This page collects calculated band gaps for 16 crystals that contain magnesium. The calculations used LDA as implemented in FLEUR. Structures come from an earlier relaxation with r2SCAN. The column for mean atomic mass is taken from the formula of each crystal rather than calculated.

```
crystal	structure	mean atomic mass (u)	band gap (eV)
MgZr	R-3m	58	0.00
MgBi2	Cmcm	147	0.00
LiMgGa2	P2/m	43	0.00
MgSnAs2	R3m	73	0.00
MgAuP	P4/nmm	84	0.00
MgSnN2	R3m	43	0.00
Mg2AgSb	Heusler	70	0.00
Mg2Si	antifluorite	26	0.15
MgHfN2	I4_1/amd	58	0.63
MgCdO2	Pmmn	42	1.04
MgSe	NiAs type	52	2.15
MgPb2TeO6	Fm-3m	66	2.52
Sr2MgTeO6	Fm-3m	42	2.55
Mg3ZnO4	Cmmm	25	3.41
MgO	P4_2/mnm	20	3.42
MgAl2O4	spinel	20	5.32
```

The mean atomic mass mostly runs against the band gap. A crystal whose band gap is larger usually has a lower mean atomic mass. MgPb2TeO6 and LiMgGa2 break the pattern. MgPb2TeO6 has the larger band gap, 2.52 eV to 0.00 eV, but its mean atomic mass is higher, 66 u to 43 u. Averaged over the 6 crystals that contain oxygen, the band gap is 3.04 eV. For the rest it is 0.29 eV.